## Calculated volume per atom and shortest interatomic distance of crystals of space group Pnma

The table lists the volume per atom and shortest interatomic distance of 7 crystals of space group Pnma, calculated with PBEsol in the unnamed code.

<table>
<tr><th>crystal</th><th>volume per atom (Å³)</th><th>shortest distance (Å)</th></tr>
<tr><td>Ca2Si</td><td>26.6</td><td>2.96</td></tr>
<tr><td>NiBi3</td><td>25.4</td><td>2.61</td></tr>
<tr><td>Ga2Au</td><td>17.5</td><td>2.54</td></tr>
<tr><td>IrGe</td><td>15.4</td><td>2.48</td></tr>
<tr><td>NiSi</td><td>11.8</td><td>2.26</td></tr>
<tr><td>Ni2Si</td><td>10.6</td><td>2.29</td></tr>
<tr><td>Co2P</td><td>10.2</td><td>2.12</td></tr>
</table>

At 26.6 Å³, the volume per atom of Ca2Si is the largest. At 10.2 Å³, that of Co2P is the smallest. As a tendency, the volume per atom is larger where the shortest interatomic distance is larger. Ni2Si breaks this tendency: its shortest interatomic distance is larger than that of NiSi (2.29 Å against 2.26 Å), yet its volume per atom is smaller (10.6 Å³ against 11.8 Å³).